**Calculated mean nearest-neighbour distances for crystals of three elements**

Here are 8 crystals of three elements. The columns show mean nearest-neighbour distances. These are calculated values. The method is PET-OMat-S, and the program is UPET. The atomic mass values are not results of the calculations. They follow from the composition in the formula.

| crystal | structure | mean nearest-neighbour distance (Å) | mean atomic mass (u) |
|---|---|---|---|
| Al2Cu3Pt3 | R-3m | 2.570 | 103.73 |
| TaMnC2 | Amm2 | 1.894 | 64.98 |
| Si5Ge2Sn3 | R3m | 2.486 | 64.18 |
| WSnTe8 | P422 | 2.883 | 132.33 |
| SrMgCl4 | P4/mmm | 2.860 | 42.29 |
| Hf2Nb4C5 | C2 | 2.180 | 71.70 |
| Ga5SbP6 | P3m1 | 2.405 | 54.68 |
| Ni3Ru2Si10 | I4/mmm | 2.379 | 43.94 |

The top value of the mean nearest-neighbour distance belongs to WSnTe8: 2.883 Å. The bottom value belongs to TaMnC2: 1.894 Å. There is no clear trend between the mean nearest-neighbour distance and the mean atomic mass. High and low values are mixed. The mean nearest-neighbour distance of WSnTe8 is 2.883 Å. The mean nearest-neighbour distance of SrMgCl4 is 2.860 Å, nearly the same. The mean atomic mass is 132.33 u for WSnTe8 and 42.29 u for SrMgCl4.